## Properties of crystals of space group R-3m that contain scandium: density of states near the Fermi level and Fermi velocity

The table below lists the density of states near the Fermi level and Fermi velocity of 7 crystals of space group R-3m that contain scandium, calculated with PBE in FLEUR. Before these calculations, all structures had been relaxed using PBEsol. As a quantity determined by the formula, the mean atomic mass is not among the calculated results.

| crystal | mean atomic mass (u) | DOS within 0.2 eV of the Fermi level (states/eV per atom) | mean Fermi velocity (×10⁵ m/s) |
|---|---|---|---|
| LuScTe2 | 118.8 | 0.663 | 5.52 |
| YScTe2 | 97.3 | 0.668 | 5.46 |
| ScGaSb2 | 89.5 | 0.617 | 5.95 |
| ScGaAs2 | 66.1 | 0.415 | 5.06 |
| YSc2 | 59.6 | 1.650 | 2.18 |
| Sc | 45.0 | 1.857 | 2.09 |
| ScGaP2 | 44.2 | 0.289 | 5.02 |

Among these crystals, ScGaSb2 shows the highest Fermi velocity (5.95 ×10⁵ m/s), while Sc shows the lowest (2.09 ×10⁵ m/s). There is a general tendency for the mean atomic mass to be higher when the Fermi velocity is higher. Compared with LuScTe2, ScGaSb2 has a higher Fermi velocity (5.95 ×10⁵ m/s versus 5.52 ×10⁵ m/s) but a lower mean atomic mass (89.5 u versus 118.8 u), contrary to the general pattern. A mean Fermi velocity of 5.34 ×10⁵ m/s is found for the 3 crystals that contain gallium, against 3.81 ×10⁵ m/s for all others in the table.